For 14 crystals of space group P2/c, the table reports effective hole mass and lattice parameter c. All entries come from PBEsol calculations run in VASP.

| crystal | hole mass (mₑ) | c (Å) |
|---|---|---|
| Mg3SbAs | 0.17 | 7.6331 |
| YTaS4 | 0.41 | 6.4426 |
| Ca2Mg4Se3S3 | 0.45 | 6.6936 |
| LiGaSeS | 0.56 | 6.2467 |
| TaNbBi2O8 | 0.69 | 6.2534 |
| TaVBi2O8 | 0.78 | 6.1808 |
| TaBi2AsO8 | 0.98 | 6.1926 |
| TaBi2SbO8 | 0.99 | 6.2634 |
| TaBi2PO8 | 1.20 | 6.1399 |
| YNbO4 | 1.72 | 5.2807 |
| LuTaO4 | 1.90 | 5.1977 |
| AlAgMo2O8 | 2.16 | 4.8481 |
| Hf2SiGeO8 | 2.46 | 5.5797 |
| MgNb2O6 | 3.14 | 5.0752 |

Sorting by lattice parameter c shows a tendency: the larger the lattice parameter c, the smaller the effective hole mass, with some departures. Consider TaBi2SbO8 and LiGaSeS. Although the lattice parameter c of TaBi2SbO8 is larger (6.2634 Å against 6.2467 Å), its effective hole mass is larger: 0.99 mₑ against 0.56 mₑ. In TaBi2PO8 1.20 mₑ, TaBi2AsO8 0.98 mₑ, TaBi2SbO8 0.99 mₑ, a single element moves down its group, and the effective hole mass changes direction along the way. Of the entries, 10 contain oxygen. Their mean effective hole mass is 1.60 mₑ, against 0.40 mₑ for the remainder.